The 8 crystals that contain sodium in the table below are compared by their minimum direct gaps, which were computed with VASP at the mBJ level. For the structures, I used geometries that had been relaxed earlier with PBEsol. The column for mean atomic mass follows from the formula alone and is therefore not a calculated result.

<table>
<tr><th>crystal</th><th>structure</th><th>minimum direct gap (eV)</th><th>mean atomic mass (u)</th></tr>
<tr><td>NaFeSe2</td><td>P4_12_12</td><td>0.92</td><td>59.2</td></tr>
<tr><td>Na2NbBiO6</td><td>R3</td><td>2.63</td><td>44.4</td></tr>
<tr><td>Na3Cu5O4</td><td>Cm</td><td>1.33</td><td>37.6</td></tr>
<tr><td>NaLiP2Se4</td><td>Cm</td><td>0.38</td><td>51.0</td></tr>
<tr><td>Na2TaNbO6</td><td>R3</td><td>3.63</td><td>41.6</td></tr>
<tr><td>Na6AsPSe8</td><td>P-4</td><td>1.48</td><td>54.7</td></tr>
<tr><td>Na2Si2O5</td><td>I4_1/a</td><td>7.80</td><td>20.2</td></tr>
<tr><td>NaV2HO6</td><td>R3</td><td>3.12</td><td>22.2</td></tr>
</table>

In most cases, the crystals with a larger minimum direct gap are the ones whose mean atomic mass is lower, so the two properties tend to change in opposite directions. An example that breaks the trend is Na2NbBiO6, whose minimum direct gap of 2.63 eV is larger than the 1.33 eV of Na3Cu5O4, but whose mean atomic mass of 44.4 u is higher than the 37.6 u of Na3Cu5O4. The mean minimum direct gap of the other crystals is 3.70 eV, while the 3 that contain selenium reach a mean of 0.93 eV.